### Computed mean nearest-neighbour distance and density for a set of crystals that contain germanium

This table gives calculated mean nearest-neighbour distance and density for 12 crystals that contain germanium. The method is MACE-MPA-0, and the program is MACE 0.3.16. The column of mean atomic masses is derived from the formulas rather than computed.

```
crystal            mean atomic mass (u)  mean nearest-neighbour distance (Å)  density (g/cm³)
TiGeO4 (F-43m)                     30.7                                 1.76            2.209
NaGaGe2O6 (C2/c)                   33.4                                 1.84            4.614
ZrGeO4 (P-4m2)                     38.0                                 1.96            5.710
GeSnO4 (C2)                        42.6                                 1.81            3.509
Sr2ZrGeO6 (Fm-3m)                  43.5                                 2.12            5.616
Si6GeSn (Pm)                       45.0                                 2.40            3.327
Si3Ge2 (R-3m)                      45.9                                 2.39            3.554
Ni6Pd2Si7Ge (Pm)                   52.1                                 2.32            6.682
Zr4Si5Ge3 (Cm)                     60.3                                 2.61            5.823
ZrCo5RuGe6 (Cmm2)                  71.0                                 2.45            8.580
Ge3SnSe4 (Pm-3m)                   81.6                                 2.88            5.667
GeTe (Pnma)                       100.1                                 2.85            5.933
```

As a rule, though not without exceptions, a higher mean atomic mass goes with a higher density in this table. The tendency does not hold for Si3Ge2 and ZrGeO4. The mean atomic mass of Si3Ge2 is higher (45.9 u against 38.0 u), but its density is lower (3.554 g/cm³ against 5.710 g/cm³). For Si3Ge2 the mean atomic mass is larger than for ZrGeO4, but the volume per atom is larger still, 21.44 Å³ against 11.04 Å³. Density being mean atomic mass over volume per atom, Si3Ge2 ends up the less dense crystal. The 4 crystals that contain zirconium have a mean density of 6.432 g/cm³, the others one of 4.437 g/cm³. Of all entries, ZrCo5RuGe6 shows the highest density and TiGeO4 the lowest density.